In the table below are the maximum gap near the Fermi level, distance to the site's neighbours, change in volume per atom and maximum atomic spin moment of 6 silicon-doped crystals. These values were not taken from elsewhere but calculated by us with PBE in Quantum ESPRESSO.

```
crystal     crystal structure                      defect  max. gap near the Fermi level (eV)  mean distance to neighbours (Å)  change in volume (%)  max. spin moment of an atom (μB)
Li2CN2                 I4/mmm  Si-doped, cell of 45 atoms                                 2.0                             1.74                  5.18                              0.08
CsBe2BO3F2                R32  Si-doped, cell of 36 atoms                                 2.4                             1.64                  2.16                              0.09
NaNO3                     R32  Si-doped, cell of 45 atoms                                 2.8                             1.58                  2.50                              0.13
Al2O3                    R-3c  Si-doped, cell of 40 atoms                                 4.2                             2.05                  1.39                              0.18
AlF3                     Cmcm  Si-doped, cell of 24 atoms                                 5.2                             1.89                  2.30                              0.26
Ca2HN                   P-3m1  Si-doped, cell of 36 atoms                                 0.6                             2.72                  6.13                              0.28
```

In most cases, the crystals whose maximum gap near the Fermi level is larger are those whose change in volume per atom is smaller. Against this trend, Si-doped NaNO3 combines a larger maximum gap near the Fermi level than Si-doped CsBe2BO3F2 (2.8 eV versus 2.4 eV) with a change in volume per atom that is larger (2.50 % versus 2.16 %). For the rest of the table the mean maximum gap near the Fermi level is 3.9 eV, whereas for the 3 crystals that contain nitrogen it is 1.8 eV.